The table lists the minimum direct gaps of 8 crystals of space group P2/c, calculated with HSE06@PBE in GPAW 26.7.0. Before these calculations, the structures were relaxed with a different method, PBE. The mean atomic mass is taken from the formula, so it is not an output of the calculations.

| crystal | minimum direct gap (eV) | mean atomic mass (u) |
|---|---|---|
| CsSbSe2 | 2.2 | 103.2 |
| LaTaO4 | 6.1 | 64.0 |
| LaNbO4 | 5.7 | 49.3 |
| Cd2SO4 | 3.3 | 45.8 |
| ZnTeO4 | 2.5 | 42.8 |
| GeSnO4 | 2.9 | 42.6 |
| ZnSeO4 | 2.2 | 34.7 |
| ZrSiO4 | 5.8 | 30.6 |

Comparing the mean atomic mass with the minimum direct gap across the table reveals no clear pattern.